### Calculated surface energy and density of states near the Fermi level of films with (100) faces

Using PBEsol as implemented in VASP, we obtain the surface energy and density of states near the Fermi level of 12 films with (100) faces, shown in the table.

| crystal | crystal structure | film | surface energy (J/m²) | DOS within 0.2 eV of the Fermi level (states/eV per atom) |
|---|---|---|---|---|
| ZrTiN(100) | Pmn2_1 | 6.3 Å | 2.51 | 1.03 |
| TiCd(100) | P4/nmm | 10.0 Å | 1.54 | 0.99 |
| AlPb(100) | C2/m | 15.8 Å | 0.53 | 0.49 |
| TiTaRu2(100) | Pmma | 8.8 Å | 2.45 | 0.61 |
| CoCu(100) | C2/m | 8.1 Å | 2.04 | 0.96 |
| HfTi3(100) | Imm2 | 7.5 Å | 2.02 | 1.16 |
| InAu2Sb(100) | Pmmn | 6.5 Å | 0.76 | 0.34 |
| Sr2CoCu2S2O2(100) | I4/mmm | 3.8 Å | 0.80 | 0.55 |
| FeCo2Ni3(100) | C2/m | 6.0 Å | 2.35 | 1.18 |
| VNi2(100) | Immm | 5.0 Å | 3.02 | 1.56 |
| LaCuSb2(100) | P4/nmm | 6.5 Å | 0.97 | 0.47 |
| TiPdSi2(100) | P2_1/m | 9.7 Å | 1.44 | 0.50 |

Of all crystals listed, VNi2(100) shows the highest density of states near the Fermi level, at 1.56 states/eV per atom, while InAu2Sb(100) shows the lowest, at 0.34 states/eV per atom. The data show a broad trend in which the surface energy is higher where the density of states near the Fermi level is higher. The tendency does not hold for HfTi3(100) and TiTaRu2(100). With a density of states near the Fermi level of 1.16 states/eV per atom, HfTi3(100) exceeds TiTaRu2(100) (0.61 states/eV per atom) in this respect, but its surface energy of 2.02 J/m² is lower than that of TiTaRu2(100), which is 2.45 J/m².